For this table we took 15 crystals that contain zinc and ran PBEsol calculations in VASP to get their formation energy and transverse speed of sound. The mean atomic mass was simply worked out from each formula and was not part of the calculated results.

```
crystal      structure  formation energy (eV/atom)  mean atomic mass (u)  transverse speed of sound (km/s)
MgZnAl4Se8       F-43m                       -0.88                    59                             2.604
CaZn5O6             R3                       -1.72                    39                             2.578
Zn5TeSe2S2        Imm2                       -0.65                    68                             2.405
Zn2TeS            P3m1                       -0.53                    73                             2.288
CdZnS2            P3m1                       -0.69                    60                             2.250
Zn4TeSe3          Amm2                       -0.58                    78                             2.234
Zn6Te5Se            Cm                       -0.44                    92                             2.083
ZnCdO2           P-4m2                       -1.23                    52                             1.987
ZnCdHgS3          P3m1                       -0.50                    79                             1.871
ZnCd5Se3S3        P3m1                       -0.60                    80                             1.848
MgZn2CdTe4          Cm                       -0.48                    97                             1.809
Mg3Zn2CdTe6         Cm                       -0.59                    90                             1.769
Zn2HgTe2Se       I-4m2                       -0.36                   111                             1.767
Zn2Hg2TeS3        P3m1                       -0.35                    94                             1.624
ZnHg2Se3          P3m1                       -0.32                   117                             1.527
```

As a tendency rather than a strict rule, the crystals with the higher mean atomic masses had the lower transverse speeds of sound. Take Zn2TeS and ZnCdO2. Zn2TeS had a higher mean atomic mass (73 u vs. 52 u) but a higher transverse speed of sound (2.288 km/s vs. 1.987 km/s), which went against the trend.